Maximum atomic spin moment and defect formation energy of point defects in crystals that contain oxygen

I ran PBE calculations in Quantum ESPRESSO 7.5 for 9 point defects in crystals that contain oxygen. The table gives their maximum atomic spin moment and defect formation energy.

```
crystal     crystal structure                                               defect  max. spin moment of an atom (μB)  defect formation energy (eV)
WO3                 ReO3 type                          W vacancy, cell of 31 atoms                             0.732                         18.01
ZrO2                   rutile                         Zr vacancy, cell of 23 atoms                             0.657                         16.49
KTaO3        cubic perovskite                         Ta vacancy, cell of 34 atoms                             0.401                         17.78
MgZnCdO3                   Cm           Cd vacancy (site 1 of 2), cell of 35 atoms                             0.344                          4.33
MgZnO2                   Cmmm                         Zn vacancy, cell of 31 atoms                             0.333                          5.71
TiO2                 P4_2/mnm                     N interstitial, cell of 25 atoms                             0.283                          4.56
Li16Nb2N8O                R-3  Li vacancy (next to 5 Li and 4 N), cell of 26 atoms                             0.200                          2.62
Mg2ZnO3                  C2/m                         Zn vacancy, cell of 35 atoms                             0.162                          4.82
Ba2HfO4                I4/mmm                    Cu interstitial, cell of 36 atoms                             0.066                          4.31
```

Crystals with a larger maximum atomic spin moment mostly have a higher defect formation energy as well. It is a tendency, not a strict rule. Against this, the Cd vacancy in MgZnCdO3 has a larger maximum atomic spin moment than the Zn vacancy in Mg2ZnO3 (0.344 μB against 0.162 μB). Its defect formation energy, 4.33 eV, is lower than that of the Zn vacancy in Mg2ZnO3, 4.82 eV.

These are neutral defects. The energies are given for atoms exchanged with the pure elements.